**On the volume per atom, formation energy and density of crystals of space group P-6m2**

The table below lists the volume per atom, formation energy and density of 10 crystals of space group P-6m2, as calculated with PBE+D3(BJ) in CP2K 2026.2. No calculation was needed for the mean atomic mass, which was derived from the formula of each crystal.

| crystal | volume per atom (Å³) | mean atomic mass (u) | formation energy (eV/atom) | density (g/cm³) |
|---|---|---|---|---|
| BaAlGe | 28.2 | 79.0 | -0.49 | 4.646 |
| ZnSiN2 | 11.6 | 30.4 | 0.35 | 4.345 |
| AgAu2Sb | 21.7 | 155.9 | 0.11 | 11.937 |
| ZnSnN2 | 15.2 | 53.0 | 0.76 | 5.800 |
| Rb6AsP | 41.6 | 77.3 | -0.24 | 3.086 |
| GaS | 21.4 | 50.9 | -0.77 | 3.943 |
| AgAu2Bi | 22.8 | 177.7 | 0.12 | 12.924 |
| Rb4PBr | 37.1 | 75.5 | -0.75 | 3.379 |
| AlGa3B4As4N4 | 15.6 | 39.7 | 0.10 | 4.231 |
| ZnGeN2 | 13.2 | 41.5 | 0.65 | 5.234 |

Of the crystals in the table, ZnSnN2 had the highest formation energy, at 0.76 eV/atom, and GaS the lowest, at -0.77 eV/atom. The volume per atom and the formation energy generally moved in opposite directions: a larger volume per atom mostly went with a lower formation energy. Compared with GaS, Rb6AsP had a larger volume per atom, 41.6 Å³ against 21.4 Å³, and yet a higher formation energy, -0.24 eV/atom against -0.77 eV/atom, contrary to the tendency. Another such case was found for ZnSnN2 and ZnSiN2. Of the two, ZnSnN2 had the larger volume per atom, at 15.2 Å³ compared with 11.6 Å³ for ZnSiN2, but its formation energy was higher, at 0.76 eV/atom against 0.35 eV/atom. For the 3 crystals in the table that contain zinc, the formation energy averaged 0.59 eV/atom. The remaining crystals averaged -0.27 eV/atom. The series ZnSiN2 0.35 eV/atom, ZnGeN2 0.65 eV/atom, ZnSnN2 0.76 eV/atom differed only in one element, taken from successive rows of the same group, and showed a rise in formation energy at each step.